Crystals that contain oxygen: exciton binding energies

This table lists the exciton binding energies of 7 crystals that contain oxygen, which I calculated with HSE06+BSE in VASP. The geometries were relaxed with r2SCAN+D3(BJ) in a separate step before I ran these calculations. The column with the mean atomic mass comes from the formulas, not from the calculations.

| crystal | structure | mean atomic mass (u) | binding energy of the lowest direct exciton (eV) |
|---|---|---|---|
| PdO2 | CdI2 type | 46.14 | 0.309 |
| PtO2 | CdI2 type | 75.69 | 0.647 |
| SiO2 | CdI2 type | 20.03 | 0.803 |
| ZrMo2O8 | C2/m | 37.37 | 0.886 |
| SeO2 | Aea2 | 36.99 | 1.461 |
| FeC5O5 | C2/c | 17.81 | 2.799 |
| SO2 | Aea2 | 21.35 | 3.492 |

As a rule, the mean atomic mass is lower where the exciton binding energy is larger, though not in every case. Against this tendency, the mean atomic mass of SeO2 (36.99 u) is higher than that of SiO2 (20.03 u), although SeO2 has a larger exciton binding energy (1.461 eV against 0.803 eV).